Computed density of states near the Fermi level and maximum atomic spin moment across silver-doped crystals

All values below come from r2SCAN calculations in VASP and give the density of states near the Fermi level and maximum atomic spin moment of 8 silver-doped crystals.

```json
[
  {"crystal": "MnPd", "crystal structure": "CsCl type", "defect": "Ag-doped, cell of 32 atoms", "DOS within 0.4 eV of the Fermi level (states/eV per atom)": 0.483, "max. spin moment of an atom (μB)": 4.183},
  {"crystal": "MnAl2FeRh4", "crystal structure": "P4/mmm", "defect": "Ag-doped, cell of 32 atoms", "DOS within 0.4 eV of the Fermi level (states/eV per atom)": 0.259, "max. spin moment of an atom (μB)": 3.922},
  {"crystal": "FePt3", "crystal structure": "P4/mmm", "defect": "Ag-doped, cell of 32 atoms", "DOS within 0.4 eV of the Fermi level (states/eV per atom)": 0.709, "max. spin moment of an atom (μB)": 3.559},
  {"crystal": "FeCo", "crystal structure": "CsCl type", "defect": "Ag-doped, cell of 32 atoms", "DOS within 0.4 eV of the Fermi level (states/eV per atom)": 0.335, "max. spin moment of an atom (μB)": 3.027},
  {"crystal": "Fe", "crystal structure": "fcc", "defect": "Ag-doped, cell of 27 atoms", "DOS within 0.4 eV of the Fermi level (states/eV per atom)": 0.884, "max. spin moment of an atom (μB)": 2.906},
  {"crystal": "VPt3", "crystal structure": "Cu3Au type", "defect": "Ag-doped, cell of 32 atoms", "DOS within 0.4 eV of the Fermi level (states/eV per atom)": 0.840, "max. spin moment of an atom (μB)": 1.769},
  {"crystal": "VO2", "crystal structure": "P4_2/mnm", "defect": "Ag-doped, cell of 24 atoms", "DOS within 0.4 eV of the Fermi level (states/eV per atom)": 0.295, "max. spin moment of an atom (μB)": 1.401},
  {"crystal": "TiAu2", "crystal structure": "I4/mmm", "defect": "Ag-doped, cell of 27 atoms", "DOS within 0.4 eV of the Fermi level (states/eV per atom)": 0.514, "max. spin moment of an atom (μB)": 0.462}
]
```

The maximum atomic spin moment and the density of states near the Fermi level show no clear relation here. Of the crystals listed, 4 contain iron. Their mean maximum atomic spin moment is 3.354 μB, that of the others 1.954 μB. Of all entries, Ag-doped MnPd has the largest maximum atomic spin moment, 4.183 μB, and Ag-doped TiAu2 the smallest, 0.462 μB.